# Gap between filled and empty levels and maximum atomic spin moment of point defects in crystals that contain silicon

The table lists gap between filled and empty levels and maximum atomic spin moment for 10 point defects in crystals that contain silicon. All values were calculated with PBE0 in VASP 6.6.1. All crystal structures had been relaxed with r2SCAN before these calculations.

```
crystal	crystal structure	defect	gap between filled and empty levels (eV)	max. spin moment of an atom (μB)
HfSiC2	P3m1	P-doped, cell of 32 atoms	1.034	0.135
NaSi2N3	Cmc2_1	N vacancy (5-fold site), cell of 35 atoms	2.426	0.186
SiC	zinc blende	Mg-doped, cell of 54 atoms	0.000	0.205
Si5GeN8	Pm	Si-on-N antisite (site 8 of 8), cell of 28 atoms	2.208	0.262
Ca2SiO4	I4/mmm	Sb-doped, cell of 35 atoms	1.816	0.396
Si3N4	P6_3/m	Ag-doped, cell of 42 atoms	1.630	0.693
Si3Ge3N8	Cc	Si vacancy (site 1 of 3), cell of 27 atoms	0.000	0.704
NiSi3P4	I-42m	Ni-on-Si antisite (site 2 of 2), cell of 32 atoms	0.000	0.720
LiSiBO4	I-4	Ni-doped, cell of 35 atoms	4.387	2.068
SiGe7	Cm	Mn-doped, cell of 32 atoms	0.000	4.017
```

In this table the maximum atomic spin moment neither rises nor falls with the gap between filled and empty levels in any clear way. The largest maximum atomic spin moment belongs to Mn-doped SiGe7 (4.017 μB), and the smallest maximum atomic spin moment to P-doped HfSiC2 (0.135 μB).